## A table of maximum atomic spin moment, maximum gap near the Fermi level and distance to the site's neighbours for point defects in crystals that contain zirconium

We calculated the maximum atomic spin moment, maximum gap near the Fermi level and distance to the site's neighbours of 8 point defects in crystals that contain zirconium with PBEsol, using VASP 6.6.1, and collected the results in the table below.

| crystal | crystal structure | defect | max. spin moment of an atom (μB) | max. gap near the Fermi level (eV) | mean distance to neighbours (Å) |
|---|---|---|---|---|---|
| ZrMnF6 | Fm-3m | Nb-doped, cell of 32 atoms | 4.6 | 1.7 | 1.984 |
| Zr3Ge3N8 | C2 | Ga-doped, cell of 28 atoms | 0.1 | 1.6 | 2.010 |
| Zr2HfTiO8 | I-4 | Sb-doped, cell of 48 atoms | 0.2 | 2.2 | 2.026 |
| ZrTi2Pb3O9 | Pm | 5.56% N | 0.4 | 1.7 | 2.092 |
| Sr2ZrSnO6 | I4/m | 8.33% N | 0.5 | 3.1 | 2.099 |
| ZrTiPb2O6 | Amm2 | 16.7% N | 0.5 | 1.8 | 2.133 |
| ZrHfO4 | P2_1/m | 12.5% N | 0.4 | 2.4 | 2.144 |
| ZrO2 | P4_2/nmc | Na-doped, cell of 24 atoms | 0.2 | 3.7 | 2.367 |

The distance to the site's neighbours mostly goes up with the maximum gap near the Fermi level. Compare Nb-doped ZrMnF6 and Ga-doped Zr3Ge3N8. The maximum gap near the Fermi level is 1.7 eV for Nb-doped ZrMnF6 and 1.6 eV for Ga-doped Zr3Ge3N8, so Nb-doped ZrMnF6 has the larger maximum gap near the Fermi level. Still, its distance to the site's neighbours of 1.984 Å is smaller than the 2.010 Å of Ga-doped Zr3Ge3N8. By distance to the site's neighbours, Na-doped ZrO2 comes out on top with 2.367 Å and Nb-doped ZrMnF6 at the bottom with 1.984 Å.